Point defects in crystals that contain oxygen: calculated distance to the site's neighbours and change in volume per atom

Each of the 12 point defects in crystals that contain oxygen in the table was calculated with CHGNet 0.3.0 in the chgnet package, and the columns give the resulting distance to the site's neighbours and change in volume per atom.

| crystal | crystal structure | defect | mean distance to neighbours (Å) | change in volume (%) |
|---|---|---|---|---|
| MgGaInO4 | R3m | 6.25% N | 2.1783 | 0.65 |
| Ta2NiO6 | P4_2/mnm | 25% Cr | 2.0664 | -0.10 |
| Zn2CuAs2O8 | P-1 | 6.25% N | 1.7477 | -0.67 |
| In2Cd3SnO8 | Cm | Ga-doped, cell of 28 atoms | 2.3581 | -2.64 |
| LiNbO2 | P6_3/mmc | 25% Na | 2.3702 | 3.37 |
| ZrO2 | P4_2/nmc | 25% Ag | 1.9955 | 2.90 |
| MgO | rock salt | 3.7% Nb | 2.2498 | 1.43 |
| Li3Al2GaO6 | C2/m | Pb-doped, cell of 36 atoms | 2.2675 | 6.70 |
| Sr2FeO3F | P4/nmm | 16.7% N | 1.7483 | 0.24 |
| TiSiO4 | C2 | 4.17% N, +0.5% biaxial strain in the (110) plane | 1.7378 | 0.41 |
| In2O3 | R-3c | 3.57% Au | 2.3476 | 0.30 |
| ScAlO3 | R3c | 25% Zr | 2.1425 | 6.53 |

The change in volume per atom does not follow the distance to the site's neighbours in any clear way here. The change in volume per atom ranges from -2.64 % for Ga-doped In2Cd3SnO8 to 6.70 % for Pb-doped Li3Al2GaO6. Almost the same distance to the site's neighbours (2.3581 Å for Ga-doped In2Cd3SnO8, 2.3702 Å for LiNbO2 with 25% Na) goes with a clearly different change in volume per atom (-2.64 % against 3.37 %). Averaged over the 3 crystals that contain indium, the change in volume per atom is -0.56 %, compared with 2.31 % for the rest.